### Computed density and lattice parameter a for crystals with the cubic perovskite structure that contain fluorine

Calculations with MACE-MPA-0 in MACE 0.3.16 were carried out for 10 crystals with the cubic perovskite structure that contain fluorine. The resulting density and lattice parameter a are summarized in the table. The column of mean atomic masses is given by the formula of each crystal rather than by the calculations.

| crystal | mean atomic mass (u) | density (g/cm³) | a (Å) |
|---|---|---|---|
| CsPbF3 | 79.4 | 5.575 | 4.9087 |
| KCdF3 | 41.7 | 3.845 | 4.4823 |
| MnTlF3 | 63.3 | 6.492 | 4.3251 |
| RbVF3 | 38.7 | 4.127 | 4.2693 |
| KCoF3 | 31.0 | 3.606 | 4.1486 |
| KZnF3 | 32.3 | 3.778 | 4.1402 |
| RbMgF3 | 33.4 | 3.954 | 4.1219 |
| KCuF3 | 31.9 | 3.872 | 4.0910 |
| KNiF3 | 31.0 | 3.813 | 4.0697 |
| MgAgF3 | 37.8 | 4.987 | 3.9789 |

Values of the lattice parameter a range from 3.9789 Å for MgAgF3 to 4.9087 Å for CsPbF3. Crystals with a larger lattice parameter a tend to have a higher mean atomic mass as well. One deviation is seen for KCoF3 compared with MgAgF3: the lattice parameter a is larger for KCoF3 (4.1486 Å) than for MgAgF3 (3.9789 Å), whereas the mean atomic mass of KCoF3 (31.0 u) is lower than that of MgAgF3 (37.8 u).